## Minimum direct gap, effective hole mass and density for crystals that contain lanthanum

Set: 10 crystals that contain lanthanum. Quantities: minimum direct gap, effective hole mass and density. Source: PBE calculations in VASP.

```json
[
  {"crystal": "LaAl2AsO6", "structure": "R32", "minimum direct gap (eV)": 1.2, "hole mass (mₑ)": 1.887, "density (g/cm³)": 5.662},
  {"crystal": "La2LuAlO6", "structure": "P-6m2", "minimum direct gap (eV)": 3.5, "hole mass (mₑ)": 2.241, "density (g/cm³)": 6.315},
  {"crystal": "LaSc2SbO6", "structure": "R32", "minimum direct gap (eV)": 1.2, "hole mass (mₑ)": 2.034, "density (g/cm³)": 5.550},
  {"crystal": "LaAsS3", "structure": "P2_1/m", "minimum direct gap (eV)": 1.4, "hole mass (mₑ)": 0.710, "density (g/cm³)": 4.448},
  {"crystal": "LaAl2BO6", "structure": "R32", "minimum direct gap (eV)": 3.1, "hole mass (mₑ)": 1.652, "density (g/cm³)": 4.820},
  {"crystal": "LaSc2BO6", "structure": "R32", "minimum direct gap (eV)": 3.6, "hole mass (mₑ)": 1.661, "density (g/cm³)": 4.546},
  {"crystal": "La2LuAlO6", "structure": "R-3", "minimum direct gap (eV)": 4.4, "hole mass (mₑ)": 1.496, "density (g/cm³)": 7.409},
  {"crystal": "BaLaGaO4", "structure": "I4mm", "minimum direct gap (eV)": 3.2, "hole mass (mₑ)": 1.614, "density (g/cm³)": 6.642},
  {"crystal": "LaSc2BiO6", "structure": "P3m1", "minimum direct gap (eV)": 2.0, "hole mass (mₑ)": 1.626, "density (g/cm³)": 6.325},
  {"crystal": "NaCaLaBr6", "structure": "P312", "minimum direct gap (eV)": 3.7, "hole mass (mₑ)": 1.232, "density (g/cm³)": 3.618}
]
```

The density is highest for La2LuAlO6 (R-3) and lowest for NaCaLaBr6. The two values are 7.409 g/cm³ and 3.618 g/cm³. No clear trend links the effective hole mass to the density here. La2LuAlO6 (P-6m2) and LaSc2BiO6 have nearly the same density, 6.315 g/cm³ and 6.325 g/cm³. Their effective hole mass differs clearly: 2.241 mₑ against 1.626 mₑ.